# Crystals of space group P4/mmm that contain oxygen, computed formation energy, mean nearest-neighbour distance and density

For 14 crystals of space group P4/mmm that contain oxygen, the formation energy, mean nearest-neighbour distance and density were calculated with PBE using VASP. The results are collected in the following table.

| crystal | formation energy (eV/atom) | mean nearest-neighbour distance (Å) | density (g/cm³) |
|---|---|---|---|
| Ba3Ti2TaO9 | -3.05 | 2.1720 | 6.798 |
| LaLuTi2O6 | -3.03 | 2.0990 | 7.043 |
| SrCaNb2O6 | -2.81 | 2.1808 | 5.153 |
| Sr2ZrRuO6 | -2.52 | 2.1776 | 5.676 |
| Ba2TaRuO6 | -2.46 | 2.1688 | 7.943 |
| KTi2BiO6 | -2.40 | 2.1133 | 6.008 |
| Sr2NbPbO6 | -2.28 | 2.2290 | 6.245 |
| LiScMn2O4 | -2.01 | 2.0191 | 4.419 |
| LiLaRu2O6 | -1.65 | 2.0984 | 6.102 |
| CaRhSO2 | -1.11 | 2.2229 | 4.537 |
| CaRuTeO2 | -0.85 | 2.3371 | 5.502 |
| NaAuO | -0.71 | 2.1745 | 7.953 |
| BaCo2Bi2O | -0.30 | 2.5267 | 8.395 |
| Ag6IClO2 | -0.12 | 2.4587 | 7.228 |

No clear relation between the density and the formation energy is apparent in this table.